For each of 8 germanium-doped crystals the table gives distance to the site's neighbours and substitution energy from SevenNet-l3i5 calculations run in SevenNet 0.13.0.

| crystal | crystal structure | defect | mean distance to neighbours (Å) | substitution energy (eV) |
|---|---|---|---|---|
| GaInP2 | R-3m | Ge-doped, cell of 28 atoms | 2.7056 | -1.09 |
| AlCu | WC type | Ge-doped, cell of 36 atoms | 2.6929 | 0.65 |
| PtIrSi2 | Pmn2_1 | Ge-doped, cell of 32 atoms | 2.6500 | 0.53 |
| Al2Ga4SbAs5 | P3m1 | Ge-doped, cell of 36 atoms | 2.4844 | 1.06 |
| TiTa2C3 | C2/m | Ge-doped, −0.75% biaxial strain in the (11-20) plane, cell of 24 atoms | 2.4447 | 3.63 |
| Si | diamond | Ge-doped, cell of 54 atoms | 2.4093 | 0.04 |
| SrTiO3 | I4/mcm | Ge-doped, cell of 40 atoms | 1.9295 | 4.46 |
| MgCN2 | R-3m | Ge-doped, cell of 64 atoms | 1.7336 | 4.64 |

- The highest substitution energy belongs to Ge-doped MgCN2, at 4.64 eV, and the lowest substitution energy to Ge-doped GaInP2, at -1.09 eV.
- Crystals with a larger distance to the site's neighbours tend to have a lower substitution energy.
- An exception: Ge-doped AlCu has a larger distance to the site's neighbours than Ge-doped Si (2.6929 Å against 2.4093 Å), yet its substitution energy is higher (0.65 eV against 0.04 eV).
- Ge-doped TiTa2C3 and Ge-doped Si have nearly the same distance to the site's neighbours (2.4447 Å and 2.4093 Å) but clearly different substitution energies (3.63 eV and 0.04 eV).